**Table of mean nearest-neighbour distance, density of states near the Fermi level and net spin moment per atom for crystals that contain nickel**

Listed are 7 crystals that contain nickel with their mean nearest-neighbour distance, density of states near the Fermi level and net spin moment per atom, all computed at the rev-vdW-DF2 level in VASP.

| crystal | structure | mean nearest-neighbour distance (Å) | DOS within 0.2 eV of the Fermi level (states/eV per atom) | net moment per atom (μB) |
|---|---|---|---|---|
| CoNiN2Cl2 | Amm2 | 1.94 | 0.53 | 0.103 |
| NiSiF6 | P4/mmm | 1.74 | 0.32 | 0.151 |
| NiPt3 | Cu3Au type | 2.73 | 1.64 | 0.250 |
| CoNiI4 | C2/m | 2.66 | 0.76 | 0.462 |
| Mn2CoNiGe2 | P-6m2 | 2.41 | 0.78 | 0.948 |
| Co3Ni2Cu | P-3m1 | 2.46 | 1.09 | 0.983 |
| Co3Ni2Ag | P-3m1 | 2.47 | 1.18 | 1.010 |

The mean nearest-neighbour distance mostly follows the density of states near the Fermi level, being larger in crystals whose density of states near the Fermi level is higher. Against this, Co3Ni2Cu has a higher density of states near the Fermi level than CoNiI4 (1.09 states/eV per atom against 0.76 states/eV per atom) but a smaller mean nearest-neighbour distance (2.46 Å against 2.66 Å). NiPt3 has the largest mean nearest-neighbour distance in the table (2.73 Å), NiSiF6 the smallest mean nearest-neighbour distance (1.74 Å).